This table holds calculated change in volume per atom, maximum gap near the Fermi level and distance to the site's neighbours for 9 point defects in crystals that contain tantalum. The method is r2SCAN, and the program is VASP.

| crystal | crystal structure | defect | change in volume (%) | max. gap near the Fermi level (eV) | mean distance to neighbours (Å) |
|---|---|---|---|---|---|
| LiTaO3 | R3c | Al-doped, cell of 40 atoms | -1.24 | 3.0 | 1.907 |
| Ba2TaBiO6 | R-3 | Pb-doped, cell of 40 atoms | -0.27 | 1.7 | 2.333 |
| YTaO4 | P2/c | 25% Hf | -3.06 | 3.7 | 2.211 |
| Ta2O5 | Cmmm | 10% F | 0.97 | 2.1 | 1.954 |
| TaNbN2 | Imm2 | 11.1% Zr | 0.60 | 0.6 | 2.282 |
| KTaO3 | cubic perovskite | F-doped, cell of 35 atoms | 0.81 | 2.7 | 2.208 |
| ScTaSi2O8 | I-4m2 | Ge-doped, cell of 36 atoms | 1.43 | 4.1 | 1.725 |
| ScTaO4 | Pc | 12.5% N | 1.17 | 1.2 | 2.224 |
| Y2TaNbO8 | C2 | La-doped, cell of 24 atoms | 3.10 | 4.2 | 2.461 |

The distance to the site's neighbours ranges from 1.725 Å for Ge-doped ScTaSi2O8 up to 2.461 Å for La-doped Y2TaNbO8. Knowing the distance to the site's neighbours of a crystal in this table tells us little about its maximum gap near the Fermi level.